# Crystals that contain platinum: calculated elastic constant C44, heat capacity at 300 K, Poisson's ratio and density

Calculated values of elastic constant C44, heat capacity at 300 K, Poisson's ratio and density are reported here for 8 crystals that contain platinum. They were obtained with UPET at the PET-OMAD-S level.

| crystal | structure | C44 (GPa) | isobaric heat capacity at 300 K (J/(K·mol of atoms)) | Poisson's ratio | density (g/cm³) |
|---|---|---|---|---|---|
| ZrPt3 | Cu3Au type | 123.1 | 24.5 | 0.2917 | 17.62 |
| Al3Pt | P-6m2 | 35.4 | 23.4 | 0.3855 | 7.36 |
| Ti3Pt | Pm-3n | 75.9 | 23.6 | 0.2888 | 9.11 |
| Cs2PtC2 | P-3m1 | 3.3 | 21.8 | 0.3299 | 5.75 |
| PtIrSi | half-Heusler | 59.9 | 22.8 | 0.3393 | 15.60 |
| PtGe2 | fluorite | 9.1 | 24.6 | 0.4607 | 10.48 |
| LiPt | WC type | 34.6 | 21.9 | 0.2874 | 12.49 |
| ZnPt3 | Cu3Au type | 91.7 | 24.6 | 0.3526 | 18.60 |

The density and the elastic constant C44 are positively correlated in this set, in that a higher density usually goes together with a higher elastic constant C44. PtGe2 and Al3Pt provide a counterexample. The density of PtGe2 is higher (10.48 g/cm³ against 7.36 g/cm³), but the elastic constant C44 of PtGe2 is lower (9.1 GPa against 35.4 GPa).

Another such case involves LiPt and Ti3Pt. Here LiPt has the higher density (12.49 g/cm³ versus 9.11 g/cm³), whereas its elastic constant C44 (34.6 GPa) is lower than that of Ti3Pt (75.9 GPa). ZnPt3 shows the highest density of all entries, 18.60 g/cm³. At the other end of the range lies Cs2PtC2, with 5.75 g/cm³.